For this table we took 11 crystals of space group Cmmm and ran MACE-MPA-0 calculations in MACE to get their mean nearest-neighbour distance and Young's modulus.

\begin{tabular}{lrr}
\hline
crystal & mean nearest-neighbour distance (Å) & Young's modulus (GPa) \\
\hline
Al8Ni6CuAg & 2.512 & 139.17 \\
TiSi2SnO8 & 1.839 & 349.51 \\
Al6Ni5Cu & 2.488 & 171.10 \\
Zr2HfSiO8 & 1.936 & 246.06 \\
Zr2TiSiO8 & 1.901 & 254.00 \\
La3Al2FeO9 & 2.058 & 270.18 \\
YCoIr4 & 2.611 & 207.62 \\
CrIn2TeO8 & 1.964 & 171.34 \\
Fe3Co2NiSn6 & 2.630 & 153.80 \\
MnFe3Co2 & 2.461 & 218.63 \\
TiAl2W & 2.716 & 127.04 \\
\hline
\end{tabular}

Looking down the mean nearest-neighbour distance column, TiAl2W came out on top with 2.716 Å, while TiSi2SnO8 was at the other end with 1.839 Å. When we lined up mean nearest-neighbour distance against Young's modulus, the crystals with a larger mean nearest-neighbour distance mostly had a lower Young's modulus, though not in every case. One exception was La3Al2FeO9 against Zr2HfSiO8. La3Al2FeO9 had the larger mean nearest-neighbour distance (2.058 Å against 1.936 Å), yet its Young's modulus was higher, 270.18 GPa against 246.06 GPa.